The table below lists the band gaps of 9 crystals that contain antimony, calculated with PBEsol in ABINIT 10.8.3. The mean atomic mass column was taken from the formula, not from the calculations.

```
crystal     structure  band gap (eV)  mean atomic mass (u)
TaNbRu2Sb2      P-4m2          0.362                 119.9
GaSb        CsCl type          0.000                  95.7
Ga2In2Sb3P       Amm2          0.000                  95.7
Ga2InSbAsP         Cm          0.146                  80.3
Al4GaSb5           Cm          0.929                  78.6
Ga2SbP         P4/mmm          0.000                  73.0
Al6SbAs4P        P3m1          0.509                  51.2
Li2TaSbO6         R-3          3.058                  41.3
Al2B2SbP3        Fmm2          0.000                  36.3
```

The data showed no consistent trend between the mean atomic mass and the band gap. The 5 crystals that contain phosphorus had a mean band gap of 0.131 eV, the others one of 1.087 eV.